## Films that contain gallium: surface energy and mean nearest-neighbour distance

I ran SevenNet-l3i5+D3(BJ) calculations in SevenNet 0.13.0 on 9 films that contain gallium to get their surface energy and mean nearest-neighbour distance. The table gives the results.

| crystal | crystal structure | film | surface energy (J/m²) | mean nearest-neighbour distance (Å) |
|---|---|---|---|---|
| GaAs(110) | zinc blende | 8.0 Å | 0.803 | 2.439 |
| GaInAsP(11-20) | R3m | 8.3 Å | 0.799 | 2.421 |
| AlGa3As2P2(010) | Cm | 5.9 Å | 0.998 | 2.366 |
| GaAlP2(11-20) | R3m | 7.8 Å | 1.087 | 2.330 |
| AlGaBP3(010) | Imm2 | 5.4 Å | 1.234 | 2.129 |
| ScGaIn2N4(11-20) | R-3m | 8.0 Å | 1.850 | 2.124 |
| GaInO3(0001) | R-3 | 18.8 Å | 1.311 | 1.999 |
| InGaZnO4(11-20) | R3m | 6.6 Å | 1.225 | 1.953 |
| AlGa2N3(11-20) | P3m1 | 4.7 Å | 2.289 | 1.861 |

On the whole, the mean nearest-neighbour distance is smaller where the surface energy is higher. ScGaIn2N4(11-20) does not fit this: its surface energy is higher than that of InGaZnO4(11-20) (1.850 J/m² against 1.225 J/m²), yet its mean nearest-neighbour distance is larger (2.124 Å against 1.953 Å). The surface energy ranges from 0.799 J/m² for GaInAsP(11-20) to 2.289 J/m² for AlGa2N3(11-20).